## Calculated band gap and formation energy: crystals of space group C2

The table lists band gap and formation energy for 14 crystals of space group C2, calculated with PBE in ABINIT. Mean atomic mass: from the formula, not from the calculations.

| crystal | band gap (eV) | formation energy (eV/atom) | mean atomic mass (u) |
|---|---|---|---|
| Ag6TeSI2 | 0.38 | -0.13 | 106.07 |
| HfTiSi2Ge2 | 0.00 | -0.44 | 71.30 |
| Hf4NbAlC6 | 0.00 | -0.65 | 75.49 |
| Al3B5N8 | 2.96 | -1.02 | 15.44 |
| Mg2C2S3O3 | 2.50 | -1.08 | 21.68 |
| GeCO4 | 2.49 | -1.29 | 24.77 |
| SiCO4 | 4.68 | -1.87 | 17.35 |
| TiMoBi2O8 | 1.83 | -1.92 | 57.48 |
| Si2GeO6 | 4.60 | -2.35 | 24.98 |
| Li4Hf2WMoO12 | 2.79 | -2.48 | 42.83 |
| Na2TaNbO6 | 3.88 | -2.52 | 41.58 |
| NaLiTaNbO6 | 3.88 | -2.56 | 39.98 |
| Li2TaNbO6 | 3.84 | -2.59 | 38.37 |
| Hf2GeO6 | 4.37 | -2.69 | 58.40 |

The 10 crystals that contain oxygen have a mean band gap of 3.49 eV, the others one of 0.83 eV. Crystals with a higher formation energy mostly have a smaller band gap.

The tendency does not hold for SiCO4 and Li2TaNbO6. Although the formation energy of SiCO4 (-1.87 eV/atom) is higher than that of Li2TaNbO6 (-2.59 eV/atom), its band gap (4.68 eV) is larger than that of Li2TaNbO6 (3.84 eV). Al3B5N8 and TiMoBi2O8 form another exception: Al3B5N8 has the higher formation energy (-1.02 eV/atom against -1.92 eV/atom), yet its band gap is larger (2.96 eV against 1.83 eV). Measured band gaps are usually larger than those from PBE.